Density and formation energy in a set of crystals that contain strontium

For 16 crystals that contain strontium, I computed the density and formation energy with SevenNet at the SevenNet-0+D3(BJ) level, and the results are collected in the following table.

<table>
<tr><th>crystal</th><th>density (g/cm³)</th><th>formation energy (eV/atom)</th></tr>
<tr><td>BaSrHf2O6 (P4/mmm)</td><td>7.879</td><td>-3.504</td></tr>
<tr><td>SrCaHf2O6 (P4/mmm)</td><td>6.986</td><td>-3.426</td></tr>
<tr><td>Sr2HfTiO6 (P4/mmm)</td><td>6.354</td><td>-3.370</td></tr>
<tr><td>SrCaZr2O6 (Imm2)</td><td>4.924</td><td>-3.347</td></tr>
<tr><td>BaSrZr2O6 (Amm2)</td><td>5.620</td><td>-3.330</td></tr>
<tr><td>BaSrZr2O6 (P4/mmm)</td><td>5.628</td><td>-3.329</td></tr>
<tr><td>SrCa2SnF8 (P4mm)</td><td>3.957</td><td>-3.314</td></tr>
<tr><td>BaSrZrTiO6 (P4_2/m)</td><td>5.631</td><td>-3.288</td></tr>
<tr><td>SrTiO3 (I4/mcm)</td><td>5.079</td><td>-3.279</td></tr>
<tr><td>BaSrTi2O6 (P4/mmm)</td><td>5.559</td><td>-3.247</td></tr>
<tr><td>Sr2TaAlO6 (Fm-3m)</td><td>6.678</td><td>-3.207</td></tr>
<tr><td>Sr2HfSnO6 (P4/mmm)</td><td>6.835</td><td>-2.931</td></tr>
<tr><td>SrHfNb2O8 (Cm)</td><td>5.810</td><td>-2.915</td></tr>
<tr><td>SrO (rock salt)</td><td>5.002</td><td>-2.898</td></tr>
<tr><td>Sr2ZrSnO6 (Amm2)</td><td>5.648</td><td>-2.837</td></tr>
<tr><td>SrTi2SnO6 (P4/mmm)</td><td>5.477</td><td>-2.792</td></tr>
</table>

- SrTi2SnO6 has the highest formation energy in the table, at -2.792 eV/atom, while BaSrHf2O6 has the lowest, at -3.504 eV/atom.
- Across this set, the density gives no reliable indication of the formation energy.
- Each step down the group in BaSrTi2O6 -3.247 eV/atom, BaSrZr2O6 (P4/mmm) -3.329 eV/atom, BaSrHf2O6 -3.504 eV/atom brings a decrease in formation energy.